### Crystals of three elements, Young's modulus and minimum optical phonon frequency from calculation

We report calculated Young's modulus and minimum optical phonon frequency for 7 crystals of three elements. Calculations used revPBE+D3(BJ) in CP2K. The mean atomic masses listed are formula-based values, not calculation results.

\begin{tabular}{lrrrr}
\hline
crystal & structure & mean atomic mass (u) & Young's modulus (GPa) & min. optical phonon at Γ (cm⁻¹) \\
\hline
AlInO3 & R32 & 38 & 228.4 & 141.6 \\
Al2AsP & R3m & 40 & 117.2 & 86.7 \\
Al3As2P & P3m1 & 44 & 114.3 & 66.5 \\
AgIO4 & I-42m & 50 & 19.7 & 72.1 \\
In2SbP & R3m & 96 & 59.5 & 35.1 \\
Cd5TeSe4 & I-4m2 & 101 & 32.8 & 20.4 \\
TlPbBr3 & cubic perovskite & 130 & 23.1 & -37.9 \\
\hline
\end{tabular}

The highest Young's modulus is found for AlInO3, the lowest Young's modulus for AgIO4. In most cases the mean atomic mass is lower where the Young's modulus is higher. For Cd5TeSe4 and AgIO4 the trend does not hold: Cd5TeSe4 has the higher Young's modulus (32.8 GPa, 19.7 GPa for AgIO4), and its mean atomic mass of 101 u is higher than the 50 u of AgIO4. Crystals that contain aluminium (3 in total) show a mean Young's modulus of 153.3 GPa, compared with 33.8 GPa for the others.

Convention: imaginary phonon frequencies appear as negative numbers in the table. Any such value signals that the structure is not stable as given.